## Crystals that contain lutetium: longitudinal speed of sound, minimum optical phonon frequency and transverse speed of sound

Below are 7 crystals that contain lutetium with their longitudinal speed of sound, minimum optical phonon frequency and transverse speed of sound, all computed with SevenNet-0+D3(BJ) using SevenNet.

| crystal | structure | longitudinal speed of sound (km/s) | min. optical phonon at Γ (cm⁻¹) | transverse speed of sound (km/s) |
|---|---|---|---|---|
| Lu2InN3 | Immm | 5.01 | 103.04 | 2.80 |
| LuGaO3 | C2/m | 5.22 | 41.40 | 2.67 |
| La2LuTaO7 | Cmmm | 5.42 | −130.53 | 2.95 |
| LuSbO4 | P2_12_12 | 5.49 | 95.70 | 2.77 |
| Lu4Ti3O12 | R-3 | 5.72 | 26.13 | 3.23 |
| LuGa2InO6 | P-3m1 | 5.96 | 74.82 | 3.04 |
| LuScSi2O7 | C2 | 6.96 | 114.66 | 3.65 |

The longitudinal speed of sound ranges from 5.01 km/s for Lu2InN3 to 6.96 km/s for LuScSi2O7. A higher longitudinal speed of sound generally goes with a higher transverse speed of sound here, though not in every case. Not every pair fits. Although the longitudinal speed of sound of LuGaO3 is higher than that of Lu2InN3 (5.22 km/s, 5.01 km/s), its transverse speed of sound, 2.67 km/s, is lower than the 2.80 km/s of Lu2InN3.

Read negative phonon frequencies in the table as imaginary ones. One of them is enough to show that this form of the structure is not stable.